# Distance to the site's neighbours, change in volume per atom and substitution energy of antimony-doped crystals

The table lists the distance to the site's neighbours, change in volume per atom and substitution energy of 18 antimony-doped crystals. All values were calculated with SevenNet-l3i5 in SevenNet.

| crystal | crystal structure | defect | mean distance to neighbours (Å) | change in volume (%) | substitution energy (eV) |
|---|---|---|---|---|---|
| Sc3AlN | Pm-3m | Sb-doped, cell of 35 atoms | 3.201 | 0.0 | −1.2 |
| NbO2 | I4_1/a | Sb-doped, cell of 24 atoms | 2.210 | 2.7 | 3.6 |
| InP | wurtzite | Sb-doped, cell of 36 atoms | 2.784 | 2.0 | 0.4 |
| SiC | zinc blende | Sb-doped, cell of 32 atoms | 2.093 | 3.1 | 3.1 |
| Si7Ge | R3 | Sb-doped, cell of 32 atoms | 2.641 | 1.0 | 0.3 |
| Cd3TeS2 | Cmc2_1 | Sb-doped, cell of 36 atoms | 2.821 | 0.2 | 1.2 |
| ZrSi2Ge2SnN8 | Pm | Sb-doped, cell of 42 atoms | 2.021 | 1.3 | 1.7 |
| ZrHfSi2O8 | I-4m2 | Sb-doped, cell of 36 atoms | 1.912 | 3.1 | 6.4 |
| Si7Ge3 | Cm | Sb-doped, cell of 30 atoms | 2.583 | 1.4 | 0.8 |
| Si3N4 | P31c | Sb-doped, cell of 28 atoms | 2.001 | 4.7 | 5.7 |
| BP | wurtzite | Sb-doped, cell of 72 atoms | 2.198 | 1.2 | 2.3 |
| Cu2HgSiTe4 | I-42m | Sb-doped, cell of 40 atoms | 2.869 | 1.7 | 0.3 |
| NiSi2 | fluorite | Sb-doped, cell of 24 atoms | 2.466 | 3.9 | 1.4 |
| SiGe | P-6m2 | Sb-doped, +0.8% biaxial strain in the (0001) plane, cell of 36 atoms | 2.603 | 0.7 | 0.6 |
| Hf3N4 | I-43d | Sb-doped, cell of 28 atoms | 2.392 | 2.0 | 6.3 |
| InPbTe2 | R-3m | Sb-doped, cell of 28 atoms | 3.114 | 1.0 | 0.5 |
| Si11Ge5 | Pm | Sb-doped, cell of 32 atoms | 2.606 | 1.2 | 0.8 |
| Si3Ge4Sn | P-43m | Sb-doped, cell of 32 atoms | 2.651 | 0.2 | 0.5 |

The substitution energy largely runs against the distance to the site's neighbours. Crystals with a larger distance to the site's neighbours mostly show a lower substitution energy. Compare Sb-doped Hf3N4 with Sb-doped ZrSi2Ge2SnN8. The distance to the site's neighbours of Sb-doped Hf3N4 is larger, at 2.392 Å against 2.021 Å. But its substitution energy is higher, at 6.3 eV against 1.7 eV.

Compare Sb-doped ZrSi2Ge2SnN8 and Sb-doped Si3N4. Their distances to the site's neighbours, 2.021 Å and 2.001 Å, are almost equal. Their substitution energies, 1.7 eV and 5.7 eV, are clearly different. The substitution energy is highest for Sb-doped ZrHfSi2O8, at 6.4 eV, and lowest for Sb-doped Sc3AlN, at −1.2 eV.

Only neutral defects are considered. The pure elements serve as the reservoirs for exchanged atoms.